For this report I calculated the maximum zone-centre phonon frequency without LO shift and longitudinal speed of sound of 11 crystals that contain zinc, using MACE-MPA-0+D3(BJ) in MACE 0.3.16, and the results are gathered in the table below. The mean atomic mass is fixed by the formula, so it is not one of the calculated results.

```
crystal                     mean atomic mass (u)  max. phonon at Γ, no LO shift (cm⁻¹)  longitudinal speed of sound (km/s)
Zn3Cd2HgS6 (P3m1)                           67.8                                 320.1                               4.239
Mg3Zn2Se5 (I4/mmm)                          59.9                                 268.0                               5.104
ZnSnAsP (I2_12_12_1)                        72.5                                 323.6                               4.733
Ta2Zn2O7 (Fd-3m)                            55.0                                 951.7                               5.740
ZrZnAl2N4 (Pm)                              33.3                                 727.4                               7.566
ZnAl4CdO8 (F-43m)                           29.6                                 809.5                               7.724
Zn3Te2S (Cmc2_1)                            80.6                                 291.2                               3.970
CsZnCl3 (cubic perovskite)                  60.9                                 206.9                               4.086
MgZnAl4O8 (F-43m)                           23.3                                 745.5                               9.156
ZnSnSbP (I2_12_12_1)                        84.2                                 309.9                               4.091
ZnCd4TeSe4 (R3m)                            95.9                                 213.5                               3.325
```

The data suggest that the longitudinal speed of sound tends to increase with the maximum zone-centre phonon frequency without LO shift, even if not every crystal follows this. One exception concerns Zn3Cd2HgS6 and Mg3Zn2Se5. The maximum zone-centre phonon frequency without LO shift is higher for Zn3Cd2HgS6 (320.1 cm⁻¹) than for Mg3Zn2Se5 (268.0 cm⁻¹), while the longitudinal speed of sound of Zn3Cd2HgS6, at 4.239 km/s, is lower than that of Mg3Zn2Se5, at 5.104 km/s.

A further exception is found with Ta2Zn2O7 and MgZnAl4O8. Here Ta2Zn2O7 has the higher maximum zone-centre phonon frequency without LO shift (951.7 cm⁻¹ against 745.5 cm⁻¹), yet its longitudinal speed of sound is lower than that of MgZnAl4O8 (5.740 km/s against 9.156 km/s). The mean maximum zone-centre phonon frequency without LO shift is 835.6 cm⁻¹ for the 3 crystals that contain oxygen and 332.6 cm⁻¹ for all the others. Ta2Zn2O7 comes out with the highest maximum zone-centre phonon frequency without LO shift in the table, 951.7 cm⁻¹, whilst CsZnCl3 has the lowest maximum zone-centre phonon frequency without LO shift, 206.9 cm⁻¹.